Calculated values of gap between filled and empty levels, maximum shift of a host atom and defect formation energy for point defects in crystals that contain molybdenum

The table below lists the gap between filled and empty levels, maximum shift of a host atom and defect formation energy of 6 point defects in crystals that contain molybdenum, as they were calculated with PBEsol in VASP.

```json
[
  {"crystal": "W3MoO12", "crystal structure": "P4", "defect": "O vacancy (site 5 of 6), cell of 31 atoms", "gap between filled and empty levels (eV)": 0.0, "max. shift of a host atom (Å)": 0.5, "defect formation energy (eV)": 2.941},
  {"crystal": "MoTeSe", "crystal structure": "–", "defect": "Te vacancy, sheet, cell of 35 atoms", "gap between filled and empty levels (eV)": 1.0, "max. shift of a host atom (Å)": 0.2, "defect formation energy (eV)": 2.042},
  {"crystal": "Li2HfMoO6", "crystal structure": "R3", "defect": "Li vacancy (3-fold site), cell of 39 atoms", "gap between filled and empty levels (eV)": 0.0, "max. shift of a host atom (Å)": 1.3, "defect formation energy (eV)": 4.981},
  {"crystal": "W2MoSi6", "crystal structure": "C222", "defect": "Mo vacancy, cell of 35 atoms", "gap between filled and empty levels (eV)": 0.0, "max. shift of a host atom (Å)": 0.1, "defect formation energy (eV)": 2.834},
  {"crystal": "WMoO6", "crystal structure": "P4mm", "defect": "W vacancy, cell of 31 atoms", "gap between filled and empty levels (eV)": 0.0, "max. shift of a host atom (Å)": 1.7, "defect formation energy (eV)": 16.325},
  {"crystal": "WMo2Si6", "crystal structure": "C222", "defect": "Si-on-W antisite, cell of 36 atoms", "gap between filled and empty levels (eV)": 0.0, "max. shift of a host atom (Å)": 0.0, "defect formation energy (eV)": 4.324}
]
```

Among the crystals of the table, the W vacancy in WMoO6 had the highest defect formation energy, at 16.325 eV, and the Te vacancy in MoTeSe the lowest, at 2.042 eV. In most cases, a crystal with a larger gap between filled and empty levels than another had a lower defect formation energy. For the 3 crystals that contain oxygen, the mean defect formation energy was 8.082 eV. For the rest of the table it was 3.067 eV.

Energies of the neutral defects were calculated for atoms exchanged with the pure elements.